## Mean nearest-neighbour distance and density of states at the Fermi level of crystals of three elements

Listed below are 13 crystals of three elements together with their mean nearest-neighbour distance and density of states at the Fermi level, as obtained from calculations with PBE in VASP.

| crystal | mean nearest-neighbour distance (Å) | DOS at the Fermi level (states/eV per atom) |
|---|---|---|
| LuMn2Sb2 (P-3m1) | 2.781 | 1.48 |
| Li2InPd (F-43m) | 2.775 | 0.38 |
| Cu5AgSn2 (Pmm2) | 2.678 | 0.25 |
| AuSbS2 (C2/m) | 2.630 | 0.22 |
| ZrVSi2 (Cmmm) | 2.557 | 0.53 |
| RuMoSi (P-62m) | 2.460 | 1.23 |
| LaAgO2 (P-6m2) | 2.407 | 0.05 |
| NiCuSi4 (R-3m) | 2.381 | 0.31 |
| WSnS5 (I4mm) | 2.333 | 0.45 |
| Ni2SiGe (P2_1/m) | 2.317 | 0.27 |
| WMoO5 (I4mm) | 1.882 | 0.41 |
| CrWO6 (P4/mmm) | 1.851 | 0.43 |
| GdB5C (P4mm) | 1.780 | 0.35 |

The highest density of states at the Fermi level in the table belongs to LuMn2Sb2 (1.48 states/eV per atom), whereas the lowest density of states at the Fermi level is found for LaAgO2 (0.05 states/eV per atom). No clear relation between density of states at the Fermi level and mean nearest-neighbour distance can be seen in this table.